In the unnamed code, we ran r2SCAN+rVV10 calculations on 12 films that contain oxygen. The table holds the resulting minimum direct gap, electron affinity and ionisation energy. The crystal structures were relaxed beforehand with PBEsol, a different method from the one used for these calculations.

```
crystal           crystal structure                   film  minimum direct gap (eV)  electron affinity (eV)  ionisation energy (eV)
HfO2(100)                    Pca2_1                 10.5 Å                    4.597                    2.89                    7.49
Mg2As2O7(110)                  C2/m                 10.2 Å                    4.174                    3.91                    8.04
ZrO2(100)                         –  8 Å, O at the surface                    4.038                    3.61                    7.65
SiGeN2O(100)                   P2_1                  4.8 Å                    3.379                    3.90                    7.17
La2ScInO6(010)               P2_1/c                  5.9 Å                    3.264                    2.40                    5.59
La3YO6(11-20)                  P3m1                  7.7 Å                    3.250                    1.04                    4.26
Zr3S2O4(100)                      –  8 Å, S at the surface                    2.178                    5.22                    6.89
AlInCu2O4(10-10)              P-3m1                  5.3 Å                    1.539                    4.14                    5.03
AlIn2Cu3O6(100)                C2/m                 10.1 Å                    1.062                    4.42                    4.99
Mg4ZnO5(100)                   C2/m                  4.3 Å                    0.930                    3.65                    4.53
SrYCoO4(100)                   I4mm                  7.4 Å                    0.553                    3.14                    3.43
NaMoSO(11-20)                   R3m                  6.1 Å                    0.479                    2.94                    3.10
```

On the whole, the minimum direct gap rises with the ionisation energy: where the ionisation energy is higher, the minimum direct gap is mostly larger too. Not every pair fits. Take AlInCu2O4(10-10) (ionisation energy 5.03 eV, minimum direct gap 1.539 eV) and La3YO6(11-20) (ionisation energy 4.26 eV, minimum direct gap 3.250 eV): AlInCu2O4(10-10) has the higher ionisation energy, yet its minimum direct gap is smaller. Of all crystals in the table, HfO2(100) has the largest minimum direct gap (4.597 eV), and NaMoSO(11-20) has the smallest minimum direct gap (0.479 eV).